SIESTA was used with PBEsol to calculate the net spin moment per atom, degree of spin polarisation near the Fermi level and density of states near the Fermi level of 11 crystals of space group P-6m2. The table gives the results. All structures had first been relaxed with PBE. The mean atomic mass is not a calculated result. It follows from the formula.

| crystal | net moment per atom (μB) | degree of spin polarisation (%) | mean atomic mass (u) | DOS within 0.2 eV of the Fermi level (states/eV per atom) |
|---|---|---|---|---|
| In2CuSnO6 | 0.1 | 50 | 50.8 | 0.199 |
| Ca3TiAs2C | 0.2 | 14 | 47.1 | 0.577 |
| NbCrN2 | 0.2 | 57 | 43.2 | 0.615 |
| BaV2PbSe6 | 0.2 | 72 | 92.0 | 0.784 |
| Ru4SiGe | 0.3 | 31 | 84.2 | 1.322 |
| CoRu2Mo | 0.4 | 1 | 89.3 | 1.143 |
| ZnCo4Pb | 0.9 | 68 | 84.7 | 1.613 |
| V2SeS | 1.0 | 38 | 53.2 | 0.721 |
| Mn6GaBi | 1.4 | 2 | 76.0 | 0.952 |
| Mn2PbSb | 1.6 | 11 | 109.7 | 0.524 |
| FeCo9 | 1.7 | 62 | 58.6 | 0.935 |

In degree of spin polarisation near the Fermi level, BaV2PbSe6 leads the table with 72 %. CoRu2Mo comes last with 1 %. The table shows no clear relation between the degree of spin polarisation near the Fermi level and the net spin moment per atom.